## Results for crystals of space group P6_3mc that contain tin: lattice parameter c and net spin moment per atom

This table holds calculated lattice parameter c and net spin moment per atom for 10 crystals of space group P6_3mc that contain tin, obtained with PBE in VASP 6.6.1. The mean atomic mass came from the formula, not from the calculations.

| crystal | c (Å) | net moment per atom (μB) | mean atomic mass (u) |
|---|---|---|---|
| NiCu4Sn | 7.74 | 0.000 | 71.93 |
| Sr3Ni8Sn4 | 7.70 | 0.000 | 80.48 |
| La3Ni8Sn4 | 7.69 | 0.000 | 90.74 |
| Ca3NiCu7Sn4 | 7.68 | 0.000 | 73.24 |
| Ca3Ni3Cu5Sn4 | 7.57 | 0.000 | 72.59 |
| Y3Cr3Co5Sn4 | 7.56 | 0.649 | 79.48 |
| Y3Co8Sn4 | 7.44 | 0.491 | 80.87 |
| GdCuSn | 7.40 | 2.349 | 113.17 |
| Y3Ga3Fe8Sn | 7.32 | 0.874 | 69.42 |
| LiY4Cr3Sn4 | 7.20 | 1.040 | 82.78 |

Across the table, the 5 crystals that contain nickel had a mean net spin moment per atom of 0.000 μB, and the others one of 1.081 μB. As a tendency, crystals with a larger net spin moment per atom showed a smaller lattice parameter c. Y3Cr3Co5Sn4 and Y3Co8Sn4 went against this. Y3Cr3Co5Sn4 had the larger net spin moment per atom, 0.649 μB against 0.491 μB, but its lattice parameter c, 7.56 Å, was larger than the 7.44 Å of Y3Co8Sn4.